### How crystals that contain phosphorus compare: isotopically pure lattice thermal conductivity at 300 K, shear modulus and elastic constant C11

This table covers 13 crystals that contain phosphorus. Its columns show the isotopically pure lattice thermal conductivity at 300 K, shear modulus and elastic constant C11. Each value is the result of a calculation with PET-OMat-S, done in UPET.

```
crystal,structure,"lattice thermal conductivity at 300 K, single isotopes (W/(m K))",shear modulus (GPa),C11 (GPa)
GaB3P4,P-43m,86,97.42,231.4
Al3As2P,I-4m2,45,41.59,135.4
Al4AsP3,P3m1,44,44.41,141.9
In2AsP,P3m1,30,27.57,90.6
AlIn2P3,I-4m2,30,36.14,122.3
In3AsP2,P-4m2,28,29.33,100.0
Al3Sb2P,I-4m2,23,32.45,107.7
Ga3SbP2,I-4m2,20,37.57,118.9
AlGa2SbP2,I-4m2,17,37.41,122.3
Ga5SbAs3P,R3m,15,36.87,110.4
In3SbP2,I-4m2,11,23.99,85.5
Mg3P2,P-3m1,2,26.45,115.7
Ba2PBr,R-3m,2,14.63,49.6
```

In most cases, the crystal with the higher shear modulus also has the higher elastic constant C11. In3AsP2 and Mg3P2 go against the trend. The shear modulus is 29.33 GPa for In3AsP2 and 26.45 GPa for Mg3P2. But the elastic constant C11 is 100.0 GPa for In3AsP2 and 115.7 GPa for Mg3P2, so it is lower for In3AsP2. On average, the elastic constant C11 is 145.8 GPa for the 4 crystals that contain gallium, and 105.4 GPa for the others.